**Formation energy, minimum direct gap and density of crystals that contain tellurium**

The table lists the formation energy, minimum direct gap and density of 15 crystals that contain tellurium, calculated with PBEsol in the unnamed plane-wave code.

| crystal | structure | formation energy (eV/atom) | minimum direct gap (eV) | density (g/cm³) |
|---|---|---|---|---|
| ZnTe | zinc blende | -0.40 | 1.238 | 5.74 |
| KNaGa2Te4 | I422 | -0.61 | 0.520 | 5.04 |
| Li3BiTe3 | R3c | -0.65 | 1.761 | 5.32 |
| Mg5TeSe4 | I-4m2 | -1.13 | 1.980 | 3.41 |
| Ge3Sn3Te3SeS2 | Cm | -0.26 | 0.194 | 5.96 |
| AlAgTe2 | I-42d | -0.30 | 1.100 | 5.42 |
| Ca2TeSe | P-6m2 | -1.78 | 1.790 | 4.18 |
| Zn2HgTe3 | P6_3mc | -0.29 | 0.261 | 6.58 |
| CdTe | zinc blende | -0.38 | 0.649 | 5.83 |
| Mg2Zn5Te6S | R3m | -0.53 | 0.717 | 4.96 |
| MgSn2TeO6 | Fm-3m | -1.41 | 2.181 | 6.48 |
| CsTe2O6 | R-3m | -1.25 | 0.446 | 5.64 |
| MgCd4Te5 | R3m | -0.47 | 0.862 | 5.43 |
| Al2Cu2TeS3 | C2 | -0.67 | 1.137 | 4.21 |
| Mg3Te2Se | P3m1 | -0.93 | 1.762 | 3.65 |

A higher formation energy generally went together with a smaller minimum direct gap. ZnTe was an exception when compared with CsTe2O6. Its formation energy was higher, -0.40 eV/atom against -1.25 eV/atom, and yet its minimum direct gap was larger, 1.238 eV against 0.446 eV.